We calculated distance to the site's neighbours and change in volume per atom for 11 zinc-doped crystals. The runs used PBE in VASP. Results are in the table.

```
crystal     crystal structure                      defect  mean distance to neighbours (Å)  change in volume (%)
Mg5Ge                     R32  Zn-doped, cell of 24 atoms                            3.082                  -1.3
InPbTe2                  R-3m  Zn-doped, cell of 28 atoms                            2.975                  -1.8
Li9Al4                   C2/m  Zn-doped, cell of 26 atoms                            2.934                  -0.5
Al2CdTe4                  I-4  Zn-doped, cell of 35 atoms                            2.679                  -0.6
AlGa2Sb3                   Cm  Zn-doped, cell of 24 atoms                            2.653                  -0.6
Al2Ga3Sb5                 R3m  Zn-doped, cell of 30 atoms                            2.648                  -0.5
Pd4SiGe                   P-6  Zn-doped, cell of 36 atoms                            2.645                   0.0
Al4GaSb4As                 Cm  Zn-doped, cell of 30 atoms                            2.606                  -0.3
FeCoNi                   I4mm  Zn-doped, cell of 27 atoms                            2.549                   0.3
GaIn3N4                 P-43m  Zn-doped, cell of 32 atoms                            2.078                   0.4
Ga4InN5                   R3m  Zn-doped, cell of 30 atoms                            2.057                   0.2
```

The distance to the site's neighbours ranges from 2.057 Å for Zn-doped Ga4InN5 to 3.082 Å for Zn-doped Mg5Ge. The trend is negative. Crystals whose change in volume per atom is larger usually show a smaller distance to the site's neighbours. Zn-doped Li9Al4 and Zn-doped AlGa2Sb3 go against this. Zn-doped Li9Al4 has the larger change in volume per atom (-0.5 % against -0.6 %), yet its distance to the site's neighbours is larger: 2.934 Å against 2.653 Å. For crystals that contain gallium (5 of them), the average distance to the site's neighbours is 2.408 Å. For the others it is 2.811 Å.